The table below lists the volume per atom, minimum optical phonon frequency and maximum zone-centre phonon frequency without LO shift of 9 crystals of four elements, all calculated with PET-MAD-S 1.6 in UPET 0.3.1.

\begin{tabular}{lrrr}
\hline
crystal & volume per atom (Å³) & min. optical phonon at Γ (cm⁻¹) & max. phonon at Γ, no LO shift (cm⁻¹) \\
\hline
NbMoCN (R3m) & 10.83 & 165.60 & 636 \\
ScGa2In3N6 (C2) & 11.32 & -132.36 & 648 \\
TiRuMo2N2 (Imm2) & 11.74 & -46.63 & 513 \\
BaSrZr2O6 (P4/mmm) & 14.53 & -30.81 & 752 \\
YScIn2N4 (P3m1) & 15.78 & 78.79 & 632 \\
BaPd2SeC (P4mm) & 19.88 & 32.98 & 370 \\
AlIn2Sb2P (C2/m) & 25.92 & -202.60 & 454 \\
In3BiAs3P (Amm2) & 29.76 & 29.25 & 273 \\
Mg2HgTe2Se (I-4m2) & 31.71 & 29.76 & 289 \\
\hline
\end{tabular}

With 31.71 Å³, Mg2HgTe2Se shows the largest volume per atom of the set, whereas NbMoCN, at 10.83 Å³, shows the smallest volume per atom. On the whole, a higher maximum zone-centre phonon frequency without LO shift goes with a smaller volume per atom in this table. Compared with NbMoCN, BaSrZr2O6 has the higher maximum zone-centre phonon frequency without LO shift (752 cm⁻¹ against 636 cm⁻¹). Even so, its volume per atom is larger: 14.53 Å³ against 10.83 Å³. The 4 crystals that contain nitrogen have a mean volume per atom of 12.42 Å³, the others one of 24.36 Å³. Imaginary phonon frequencies appear in the table with a negative sign. Their presence indicates that the structure, as given, is not a stable form.